Overview of mean nearest-neighbour distance and density of states near the Fermi level for crystals of space group P4/mmm

You'll find 12 crystals of space group P4/mmm listed below together with their mean nearest-neighbour distance and density of states near the Fermi level, each calculated with optB88-vdW using SIESTA 5.4.2.

```
crystal	mean nearest-neighbour distance (Å)	DOS within 0.2 eV of the Fermi level (states/eV per atom)
OsTcO6	1.880	0.315
Sr2NbSnO6	2.206	0.249
CoIrSi4	2.378	0.363
ZrHfB2	2.437	0.578
Zr2SeN	2.564	0.615
AlPt5P	2.568	0.148
InPt5P	2.577	0.199
Cs2InAuBr6	2.955	0.104
CaZnSn2	3.248	0.452
CaMgSn2	3.286	0.423
CaCdSn2	3.311	0.445
CaHgSn2	3.314	0.476
```

As far as this table goes, knowing the mean nearest-neighbour distance of a crystal tells you little about its density of states near the Fermi level. The density of states near the Fermi level ranges from 0.104 states/eV per atom for Cs2InAuBr6 up to 0.615 states/eV per atom for Zr2SeN. Although Zr2SeN and InPt5P share nearly the same mean nearest-neighbour distance, 2.564 Å against 2.577 Å, the density of states near the Fermi level of Zr2SeN is 0.615 states/eV per atom and that of InPt5P is 0.199 states/eV per atom, a clear difference.